# Table of band gap and electron affinity for films with (11-20) faces

In this experiment the band gap and electron affinity of 8 films with (11-20) faces were computed with vdW-DF-cx, and SIESTA 5.4.2 was used for all runs. The table collects the results. All calculations start from structures that were relaxed earlier with r2SCAN.

```
crystal             crystal structure             film  band gap (eV)  electron affinity (eV)
MgZnSeS(11-20)                    R3m            6.0 Å          2.808                     3.1
SiGeSn(11-20)                    P3m1  8.3 Å, H-capped          1.115                     3.4
Al4SbAs2P(11-20)                 P3m1           10.2 Å          1.150                     3.8
GaBN2(11-20)                     P3m1            7.2 Å          2.069                     3.2
GaInP2(11-20)                    P3m1            8.0 Å          1.697                     3.6
ScAl3N4(11-20)                   P3m1            8.0 Å          2.543                     2.3
InP(11-20)                   wurtzite            4.2 Å          2.015                     3.5
Al2GaIn2As5(11-20)                R3m            6.2 Å          0.500                     4.6
```

The electron affinity and the band gap move mostly in opposite directions: a larger electron affinity usually goes with a smaller band gap. GaInP2(11-20) and SiGeSn(11-20) go against this tendency: GaInP2(11-20) has the larger electron affinity (3.6 eV against 3.4 eV), yet its band gap is larger, 1.697 eV against 1.115 eV. The 3 crystals that contain indium have a mean electron affinity of 3.9 eV, the others one of 3.2 eV.